Each row of the table is one of 21 point defects in crystals that contain germanium. The columns hold distance to the site's neighbours and change in volume per atom, and these were computed in CP2K 2026.2 with LDA.

| crystal | crystal structure | defect | mean distance to neighbours (Å) | change in volume (%) |
|---|---|---|---|---|
| Si7Ge3C4 | R3m | 25% P | 2.2496 | 10.59 |
| Ca3GeO | Pm-3m | S-doped, cell of 40 atoms | 2.5120 | 4.39 |
| Si2GeC | P-4m2 | 25% Al | 2.0363 | 1.67 |
| GeSb2Te2S2 | R3m | Sn-doped, cell of 28 atoms | 2.9312 | 1.47 |
| Ge7Sn | P3m1 | 3.57% In | 2.5430 | 1.37 |
| CdGeAs2 | I-42d | Se-doped, cell of 32 atoms | 2.6136 | 0.91 |
| GeSn | P3m1 | As-doped, cell of 24 atoms | 2.6235 | 0.83 |
| Si4Ge3Sn | P3m1 | 6.25% Al | 2.4088 | 0.74 |
| Si3GeO8 | P2/m | 16.7% B | 1.8892 | 0.53 |
| Si3Ge3Sn2 | P3m1 | 8.33% Al, −1.5% biaxial strain in the (0001) plane | 2.4754 | 0.51 |
| SiGe2Sn | I-42d | As-doped, cell of 32 atoms | 2.5422 | 0.51 |
| Si3Ge5 | P3m1 | 8.33% Ga | 2.3842 | 0.40 |
| Zr5Ge3 | P6_3/mcm | 8.33% Ga | 2.9147 | 0.17 |
| GeSb4Te7 | P-3m1 | Br-doped, cell of 36 atoms | 3.1347 | -0.03 |
| Si5Ge7 | P3m1 | 5% P | 2.3953 | -0.05 |
| Ge3Sn | Pmn2_1 | 4.17% P | 2.4917 | -0.14 |
| Mg2Ge | antifluorite | Ga-doped, cell of 24 atoms | 2.7115 | -0.23 |
| Ge2As2Te5 | P-3m1 | 25% Si | 2.8609 | -1.70 |
| SiGe | P3m1 | 4.17% B | 2.1091 | -1.75 |
| Si7GeSn2 | Cm | 3.57% B | 2.1440 | -2.28 |
| SiGeSn2 | P3m1 | B-doped, cell of 32 atoms | 2.2560 | -2.71 |

Si7Ge3C4 with 25% P has the largest change in volume per atom in the table, 10.59 %. At the other end, B-doped SiGeSn2 has the smallest change in volume per atom, -2.71 %. The distance to the site's neighbours and the change in volume per atom show no clear relation in this table. Si7Ge3C4 with 25% P has a distance to the site's neighbours of 2.2496 Å and B-doped SiGeSn2 one of 2.2560 Å, so the two are nearly equal in this respect. Their change in volume per atom tells a different story: 10.59 % for Si7Ge3C4 with 25% P, -2.71 % for B-doped SiGeSn2.